Calculated with PBEsol in the unnamed plane-wave code, the maximum atomic spin moment and mean nearest-neighbour distance of 6 crystals of four elements are collected in the table below.

| crystal | structure | max. spin moment of an atom (μB) | mean nearest-neighbour distance (Å) |
|---|---|---|---|
| Gd2I2NCl | P-4m2 | 6.8 | 2.86 |
| PaBa2NdO6 | Fm-3m | 2.8 | 2.36 |
| MnAlFeCo | F-43m | 2.3 | 2.43 |
| VGaCu2Se4 | I-4 | 1.7 | 2.39 |
| FeSbTeC | Pmn2_1 | 1.6 | 2.14 |
| MgCd3Cu2O6 | P31m | 0.6 | 2.00 |

- Gd2I2NCl has the largest maximum atomic spin moment, 6.8 μB, while MgCd3Cu2O6 has the smallest, 0.6 μB.
- The maximum atomic spin moment and the mean nearest-neighbour distance mostly rise together across the table.
- The tendency fails for PaBa2NdO6 and MnAlFeCo. Although PaBa2NdO6 has the larger maximum atomic spin moment, 2.8 μB against 2.3 μB, its mean nearest-neighbour distance of 2.36 Å is smaller than the 2.43 Å of MnAlFeCo.